For 10 crystals of three elements, the densities of states near the Fermi level were calculated with optB88-vdW using Quantum ESPRESSO 7.5. The results are tabulated below. Before these calculations, the structures were relaxed with rev-vdW-DF2. The mean atomic mass in the table was not a calculated result but followed from the formula.

```
crystal	DOS within 0.2 eV of the Fermi level (states/eV per atom)	mean atomic mass (u)
Si4GeC5 (R3m)	0.168	24.5
Si2GeC2 (R3m)	0.226	30.6
NaMg2As2 (R-3m)	0.324	44.3
BSbP2 (P-3m1)	0.273	48.6
ReMoS4 (P-6m2)	0.613	68.4
NaSn2As2 (R-3m)	0.340	82.1
SiTe3S (Cm)	0.309	88.6
GeTe3S (Cm)	0.294	97.5
GePb2C2 (R3m)	0.416	102.2
ReMoTe4 (P-6m2)	0.648	132.1
```

Crystals with a higher mean atomic mass mostly had a higher density of states near the Fermi level as well. GeTe3S (mean atomic mass 97.5 u, density of states near the Fermi level 0.294 states/eV per atom) and ReMoS4 (mean atomic mass 68.4 u, density of states near the Fermi level 0.613 states/eV per atom) did not fit: the crystal with the higher mean atomic mass had the lower density of states near the Fermi level. Of all entries, ReMoTe4 gave the highest density of states near the Fermi level (0.648 states/eV per atom) and Si4GeC5 the lowest (0.168 states/eV per atom).